Using PBE as implemented in VASP, the formation energy and mean nearest-neighbour distance were computed for 9 crystals that contain zirconium. The table summarizes these values. The mean atomic mass is derived from the composition given by the formula, not from any calculation. It should be kept in mind that such calculations do not establish whether each of these crystals can be synthesized. Some are known only as theoretical structures.

| crystal | structure | formation energy (eV/atom) | mean nearest-neighbour distance (Å) | mean atomic mass (u) |
|---|---|---|---|---|
| ZrTi3O8 | C222 | -3.1483 | 1.956 | 30 |
| Ca2ZrPbO6 | P4/mmm | -2.3094 | 2.248 | 47 |
| CaZrNbPbO6 | F-43m | -2.5803 | 2.200 | 53 |
| Zr2HfTiN4 | C2 | -1.6629 | 2.228 | 58 |
| ZrHfTi2N2 | P2_1 | -1.2475 | 2.147 | 66 |
| Zr2Mo2Si3Ge | Pm | -0.3124 | 2.597 | 66 |
| ZrHf2NiSi4 | Pm | -0.5879 | 2.485 | 77 |
| ZrCdSbN | P3m1 | -0.0384 | 2.281 | 85 |
| ZrWTe8 | P422 | -0.2739 | 2.874 | 130 |

The formation energy and the mean atomic mass tend to rise together: most crystals with a higher formation energy also have a higher mean atomic mass. A case that does not fit is that of Ca2ZrPbO6 and CaZrNbPbO6. The formation energy is -2.3094 eV/atom for Ca2ZrPbO6 and -2.5803 eV/atom for CaZrNbPbO6, and the mean atomic mass is 47 u and 53 u, so the crystal with the higher formation energy here has the lower mean atomic mass.

The values of formation energy span the interval between ZrTi3O8, at -3.1483 eV/atom, and ZrCdSbN, at -0.0384 eV/atom. Grouping the table shows a difference in formation energy: a mean of -2.6793 eV/atom for the 3 crystals that contain oxygen, and -0.6872 eV/atom for the rest.